For 8 point defects in crystals that contain selenium we calculated the maximum shift of a host atom and gap between filled and empty levels with rVV10, using the unnamed code. The results are collected in the table below.

| crystal | crystal structure | defect | max. shift of a host atom (Å) | gap between filled and empty levels (eV) |
|---|---|---|---|---|
| WMoTeSe3 | Cm | O interstitial, cell of 25 atoms | 1.23 | 0.30 |
| Ge4Te2SeS | Pm | Ge vacancy (next to 1 Se and 2 Te), cell of 31 atoms | 1.20 | 0.00 |
| MoTeSe | P-6m2 | Mo interstitial, cell of 25 atoms | 1.13 | 0.00 |
| Ge4Sn4TeSe7 | Pm | Te-on-Ge antisite (site 2 of 4), cell of 32 atoms | 0.68 | 0.08 |
| PtSn3Se8 | P-3m1 | Sn interstitial, cell of 37 atoms | 0.49 | 0.00 |
| WMoSe2S2 | Pm | Mo vacancy (site 2 of 2), cell of 23 atoms | 0.46 | 0.02 |
| WMoTe2Se2 | P3m1 | Te-on-Se antisite (site 1 of 4), cell of 48 atoms | 0.07 | 0.29 |
| Mo2TeSeS2 | P3m1 | S-on-Se antisite, cell of 24 atoms | 0.03 | 0.25 |

No clear trend links maximum shift of a host atom to gap between filled and empty levels in this set of crystals.